### Crystals of space group P4/mmm that contain tin: transverse speed of sound and elastic constant C12

This table holds calculated transverse speed of sound and elastic constant C12 for 9 crystals of space group P4/mmm that contain tin. The calculations used PBEsol as implemented in GPAW.

```
crystal,transverse speed of sound (km/s),C12 (GPa)
Mg4GeSn,3.11,27.6
CdSnS2,2.33,70.5
AuSn,0.68,90.0
InAuSn2,1.04,56.8
KLaSn2O6,3.74,78.4
Sn4Te3Se,2.14,54.6
SnPb3Te3Se,1.88,53.7
CoNiSn2,1.50,123.2
SrHf2SnO6,3.44,90.5
```

In this set, the elastic constant C12 is no guide to the transverse speed of sound.